Calculated mean nearest-neighbour distance and formation energy of crystals that contain zirconium

The table lists the calculated mean nearest-neighbour distance and formation energy of 11 crystals that contain zirconium, obtained at the PBEsol level with GPAW.

```
crystal	structure	mean nearest-neighbour distance (Å)	formation energy (eV/atom)
Zr2Cd	I4/mmm	3.03	-0.15
ZrGa3Ir4	Im-3m	2.68	-0.50
ZrTi2MoC4	C2/m	2.16	-0.69
Zr2Ru3MoSi3	Amm2	2.52	-0.79
ZrHf3Si2Ge2	Pm	2.60	-0.83
ZrHf3N4	I4/mmm	2.25	-1.91
ZrNb3O8	C222	2.01	-2.76
SrZrHfPbO6	F-43m	2.23	-2.93
SrCaZrTiO6	F-43m	2.13	-3.23
Sr2ZrTiO6	P4/mcc	2.11	-3.29
ZrTiO4	Pc	1.91	-3.31
```

No crystal in the table exceeded the formation energy of Zr2Cd, which came to -0.15 eV/atom, and none fell below the -3.31 eV/atom of ZrTiO4. Where the formation energy was higher, the mean nearest-neighbour distance was usually larger too. One exception was ZrTi2MoC4 compared with ZrHf3Si2Ge2. Its formation energy was higher, at -0.69 eV/atom versus -0.83 eV/atom, but its mean nearest-neighbour distance, at 2.16 Å, was smaller than the 2.60 Å of ZrHf3Si2Ge2. Among the 5 crystals that contain oxygen, the formation energy averaged -3.10 eV/atom, against -0.81 eV/atom among the rest.